### Table of surface energy and density of states near the Fermi level for films that contain platinum

The table lists the surface energy and density of states near the Fermi level of 10 films that contain platinum. All values were calculated with PBE in GPAW with local orbitals.

| crystal | crystal structure | film | surface energy (J/m²) | DOS within 0.2 eV of the Fermi level (states/eV per atom) |
|---|---|---|---|---|
| Fe3Pt(111) | Cu3Au type | 8.6 Å | 2.147 | 1.18 |
| PtIrSi2(001) | P2_1/m | 6.1 Å | 1.863 | 0.38 |
| TiPtSiGe(100) | Pmn2_1 | 7.3 Å | 1.528 | 0.73 |
| Pt2SiGe(100) | Pmn2_1 | 7.3 Å | 1.333 | 0.43 |
| Al4CuPt(100) | I422 | 6.1 Å | 1.322 | 0.44 |
| YGa2Pt2(100) | I4/mmm | 8.3 Å | 1.299 | 0.54 |
| HfPtSi2(100) | Pmn2_1 | 4.1 Å | 1.199 | 0.44 |
| PtTeSe(11-20) | P-3m1 | 7.8 Å | 0.797 | 0.58 |
| PtAs2(10-11) | P-3m1 | 10.5 Å | 0.566 | 0.42 |
| PdPtSbI(11-20) | P3m1 | 8.5 Å | 0.434 | 0.44 |

The data give no clear trend between the density of states near the Fermi level and the surface energy. Of all crystals in the table, Fe3Pt(111) has the highest density of states near the Fermi level, at 1.18 states/eV per atom. The lowest density of states near the Fermi level belongs to PtIrSi2(001), at 0.38 states/eV per atom.